Each row gives one of 8 films that contain gallium. The columns hold the electron affinity, band gap and ionisation energy, as calculated with SCAN in GPAW. All calculations start from structures that had been relaxed with PBE.

```
crystal          crystal structure                     film  electron affinity (eV)  band gap (eV)  ionisation energy (eV)
Ga3AlAs4(010)                   Cm                    4.1 Å                   3.721          2.084                    5.80
GaP(10-10)                wurtzite                   13.4 Å                   3.876          1.628                    5.50
Ga2InAsP2(100)                   –   8 Å, As at the surface                   3.899          1.478                    5.38
Ga5Bi2Sb3(110)                   –  11 Å, Bi at the surface                   4.016          0.294                    4.31
Ga3AsP2(010)                  Imm2                   17.8 Å                   4.165          1.198                    5.36
GaSb(110)                        –  11 Å, Sb at the surface                   4.184          0.469                    4.65
GaInN2(100)                 Pmn2_1                   10.2 Å                   4.691          1.019                    5.71
AlGa2As3(11-20)               P3m1                    6.1 Å                   4.837          0.528                    5.36
```

The band gap is largest for Ga3AlAs4(010), with 2.084 eV. It is smallest for Ga5Bi2Sb3(110), with 0.294 eV. The band gap and the ionisation energy tend to rise together. Some crystals do not follow this.

Ga2InAsP2(100) and GaInN2(100) do not fit the tendency. The band gap is 1.478 eV for Ga2InAsP2(100) and 1.019 eV for GaInN2(100). The ionisation energy is 5.38 eV for Ga2InAsP2(100) and 5.71 eV for GaInN2(100), so the ionisation energy of Ga2InAsP2(100) is lower. The 3 crystals that contain phosphorus have a mean band gap of 1.435 eV. The others have a mean of 0.879 eV.